## Calculated Young's modulus, elastic constant C12 and formation energy of crystals of space group I4/mmm

For this report, the Young's modulus, elastic constant C12 and formation energy of 17 crystals of space group I4/mmm were calculated with PET-OMat-S using UPET, and the results are collected in the following table.

| crystal | Young's modulus (GPa) | C12 (GPa) | formation energy (eV/atom) |
|---|---|---|---|
| Al4In | 42 | 49 | 0.09 |
| Nb5W2 | 82 | 165 | -0.01 |
| Au5Pd3 | 79 | 118 | -0.10 |
| TaNb4N5 | 238 | 328 | -0.96 |
| CoNi3 | 249 | 154 | 0.00 |
| Hf2RuN3 | 300 | 198 | -1.14 |
| Ta2Cu3 | 104 | 146 | 0.11 |
| Al2Pt | 130 | 143 | -0.71 |
| Cu2PbS2 | 29 | 49 | -0.25 |
| SrLaBi | 49 | 13 | -0.74 |
| CdPb2Te2Se | 49 | 31 | -0.39 |
| Ti2NiSi6 | 207 | 75 | -0.35 |
| ScPd7As2 | 115 | 108 | -0.59 |
| Ti2NbCN2 | 388 | 200 | -1.30 |
| ZrAgGe | 142 | 109 | -0.47 |
| Ta3Nb2 | 60 | 155 | 0.00 |
| NiAuSn | 75 | 71 | -0.13 |

Of all the crystals in the table, Ti2NbCN2 has the highest Young's modulus at 388 GPa, while Cu2PbS2 has the lowest Young's modulus at 29 GPa. In most cases, the crystals with a higher Young's modulus are also the ones whose elastic constant C12 is higher, so the two properties tend to rise together. An example that breaks the trend is Ti2NiSi6, whose Young's modulus of 207 GPa is higher than the 60 GPa of Ta3Nb2, but whose elastic constant C12 of 75 GPa is lower than the 155 GPa of Ta3Nb2. Likewise, when ZrAgGe is compared with Nb5W2, the Young's modulus is higher for ZrAgGe (142 GPa rather than 82 GPa), and yet its elastic constant C12 is lower (109 GPa rather than 165 GPa).